The values of density and volume per atom shown here for 10 crystals of space group P4_32_12 come from PET-MAD-S 1.6 calculations carried out in UPET. The mean atomic mass was worked out from the formula of each crystal, not from the calculations.

```
crystal  density (g/cm³)  volume per atom (Å³)  mean atomic mass (u)
TeSe2              5.088                31.065                 95.18
TeS2               3.923                27.050                 63.91
Ge                 5.785                20.847                 72.63
Si                 2.541                18.354                 28.09
ZnP2               3.581                19.682                 42.44
CdP2               4.130                23.366                 58.12
C                  3.550                 5.618                 12.01
TeO2               5.893                14.990                 53.20
SiO2               2.315                14.367                 20.03
GeO2               3.939                14.701                 34.88
```

There is a general tendency here: where the volume per atom is larger, the mean atomic mass is usually higher as well. One exception is TeS2 against Ge: TeS2 has the larger volume per atom (27.050 Å³ against 20.847 Å³), yet its mean atomic mass is lower, at 63.91 u compared with 72.63 u. Averaged over the 3 entries that contain tellurium, the volume per atom comes to 24.368 Å³, against 16.705 Å³ for the remaining crystals.